The table lists the mean nearest-neighbour distance, density of states near the Fermi level and density of 11 crystals that contain silicon, calculated with PBE in the unnamed code. Mean atomic masses are given for reference and were obtained from the formulae, not from the calculations.

| crystal | mean atomic mass (u) | mean nearest-neighbour distance (Å) | DOS within 0.2 eV of the Fermi level (states/eV per atom) | density (g/cm³) |
|---|---|---|---|---|
| HfSi2 (Cmcm) | 78 | 2.57 | 0.24 | 7.927 |
| PtRu3Si2Ge2 (Amm2) | 87 | 2.49 | 0.43 | 10.121 |
| Hf2TiNbSi4 (Pmmm) | 76 | 2.66 | 0.57 | 7.671 |
| Pd2Si (antifluorite) | 80 | 2.48 | 0.60 | 8.508 |
| ZrTiV2Si4 (Pmm2) | 44 | 2.53 | 0.59 | 4.852 |
| SiSn (I-4m2) | 73 | 2.79 | 0.42 | 5.549 |
| VSi2 (P6_222) | 36 | 2.49 | 0.59 | 4.642 |
| Ru2SiGe (P4/mmm) | 76 | 2.59 | 0.17 | 9.426 |
| TiPt2Si (Pmc2_1) | 117 | 2.50 | 0.59 | 12.465 |
| LaPd2Si2 (I4/mmm) | 82 | 2.62 | 0.52 | 7.326 |
| CoNiPt2Si4 (Pm) | 78 | 2.34 | 0.31 | 9.426 |

At the ends of the range of the density stand TiPt2Si (12.465 g/cm³) and VSi2 (4.642 g/cm³). On the whole, the density is higher where the mean atomic mass is higher, although the tendency is not strict.

One departure from this is found for LaPd2Si2 compared with Ru2SiGe. The mean atomic mass is higher for LaPd2Si2 (82 u against 76 u), but the density is lower (7.326 g/cm³ against 9.426 g/cm³). The lower density of LaPd2Si2 compared with Ru2SiGe is explained by its larger volume per atom, 18.49 Å³ against 13.34 Å³. The higher mean atomic mass of LaPd2Si2 is outweighed by this, as density is mean atomic mass over volume per atom. If the table is divided, the 3 crystals that contain platinum give a mean density of 10.671 g/cm³, and the others give 6.988 g/cm³.